Computed maximum atomic orbital moment, density of states near the Fermi level and maximum atomic spin moment for crystals that contain vanadium

For 8 crystals that contain vanadium I have computed the maximum atomic orbital moment, density of states near the Fermi level and maximum atomic spin moment with PBEsol+SOC, using VASP 6.6.1. The results are collected in the table below. The crystal structures used here had previously been relaxed with PBEsol. Unlike the other columns, the mean atomic mass requires no calculation of the kind described here, since it is fixed by the formula.

```
crystal   structure  max. orbital moment of an atom (μB)  DOS within 0.2 eV of the Fermi level (states/eV per atom)  max. spin moment of an atom (μB)  mean atomic mass (u)
VAu2           Immm                                 0.08                                                      1.095                               1.5                148.29
CsVSb        P4/nmm                                 0.01                                                      1.107                               0.7                101.87
VPd3         I4/mmm                                 0.01                                                      0.836                               0.4                 92.55
VSe2         rutile                                 0.00                                                      0.863                               0.3                 69.63
SrVNiAs2      I-4m2                                 0.01                                                      0.494                               1.1                 69.42
VCo2           Immm                                 0.04                                                      1.431                               0.8                 56.27
Ti3VS6          R-3                                 0.03                                                      0.578                               1.5                 38.69
VO2          rutile                                 0.02                                                      0.503                               1.0                 27.65
```

There is a tendency, though not a strict one, for the maximum atomic orbital moment to increase with the maximum atomic spin moment. I note an exception in SrVNiAs2 and VCo2. Although SrVNiAs2 has a larger maximum atomic spin moment (1.1 μB) than VCo2 (0.8 μB), its maximum atomic orbital moment of 0.01 μB is smaller than the 0.04 μB found for VCo2.